Here we present maximum atomic spin moment, change in volume per atom and distance to the site's neighbours for 10 point defects in crystals that contain boron, all calculated with PBEsol in GPAW 26.7.0.

| crystal | crystal structure | defect | max. spin moment of an atom (μB) | change in volume (%) | mean distance to neighbours (Å) |
|---|---|---|---|---|---|
| BaAlBO3F2 | P-62c | 25% La | 0.4 | -1.649 | 2.790 |
| W2B | I4/mcm | 25% Mn | 1.4 | -5.833 | 2.695 |
| FeCoB2 | Amm2 | 25% Ni, +2% biaxial strain in the (100) plane | 1.0 | 0.177 | 2.149 |
| Li3BS3 | Pnma | Si-doped, cell of 28 atoms | 0.2 | 1.052 | 2.133 |
| AlBO3 | R-3c | Ni-doped, cell of 40 atoms | 0.8 | 0.286 | 1.961 |
| BPO4 | I-4 | Sn-doped, cell of 30 atoms | 0.1 | 5.513 | 1.938 |
| FeB4 | Pnnm | 12.5% P | 0.6 | 15.302 | 1.898 |
| AlBN2 | Pmc2_1 | Si-doped, cell of 32 atoms | 0.1 | 2.765 | 1.811 |
| TiCrB4 | P6/mmm | 25% C | 1.7 | -1.181 | 1.689 |
| TaBO4 | I4_1/amd | Si-doped, cell of 36 atoms | 0.2 | 3.524 | 1.604 |

The maximum atomic spin moment and the change in volume per atom broadly move in opposite directions: where the maximum atomic spin moment is larger, the change in volume per atom is mostly smaller. FeB4 with 12.5% P and Si-doped AlBN2 go against this trend: FeB4 with 12.5% P has the larger maximum atomic spin moment of the two (0.6 μB against 0.1 μB), yet its change in volume per atom is larger (15.302 % against 2.765 %).